### Change in volume per atom and distance to the site's neighbours of point defects in crystals that contain hafnium

This table lists the change in volume per atom and distance to the site's neighbours of 14 point defects in crystals that contain hafnium. We calculate all values with PBE+D3(BJ) in VASP 6.6.1.

\begin{tabular}{lrrrr}
\hline
crystal & crystal structure & defect & change in volume (\%) & mean distance to neighbours (Å) \\
\hline
HfS2 & CdI2 type & 5.56\% N, +3\% biaxial strain in the (0001) plane & -1.902 & 2.05 \\
HfSn3SeS7 & Pm & Al-doped, cell of 24 atoms & -3.159 & 2.48 \\
HfPtSnSe6 & P3m1 & Ti-doped, cell of 36 atoms & -1.514 & 2.58 \\
ZrHf2Se6 & P-3m1 & 16.7\% P & -4.145 & 2.60 \\
Zr2HfSe6 & P-3m1 & 12.5\% Nb & -1.673 & 2.63 \\
Hf2Te3Se & P3m1 & Cl-doped, cell of 24 atoms & -0.381 & 2.72 \\
HfTi4Se10 & P-3m1 & 3.33\% Sb & 0.166 & 2.79 \\
HfSnTe2S2 & P3m1 & Bi-doped, −0.5\% biaxial strain in the (0001) plane, cell of 24 atoms & 0.646 & 2.90 \\
HfTaSe4 & P-6m2 & I-doped, cell of 24 atoms & 1.868 & 2.92 \\
Hf3Se2S4 & P-3m1 & Sb-doped, cell of 36 atoms & 0.429 & 2.93 \\
Hf2TeSe3 & P3m1 & I-doped, cell of 24 atoms & 1.750 & 2.94 \\
Hf4TeSe7 & Pm & 14.3\% Bi & 1.571 & 3.05 \\
HfMoSe4 & P-3m1 & 4.17\% Sb & -0.499 & 3.06 \\
ZrHf2TeSe5 & P3m1 & Bi-doped, cell of 36 atoms & -0.333 & 3.07 \\
\hline
\end{tabular}

As a rule, though not without exceptions, the change in volume per atom is larger where the distance to the site's neighbours is larger. The tendency does not hold for HfMoSe4 with 4.17% Sb and Bi-doped HfSnTe2S2. Although HfMoSe4 with 4.17% Sb has a larger distance to the site's neighbours (3.06 Å, against 2.90 Å for Bi-doped HfSnTe2S2), its change in volume per atom of -0.499 % is smaller than the 0.646 % of Bi-doped HfSnTe2S2. At 3.07 Å, the distance to the site's neighbours of Bi-doped ZrHf2TeSe5 is the largest in the table. HfS2 with 5.56% N sits at the other end with 2.05 Å.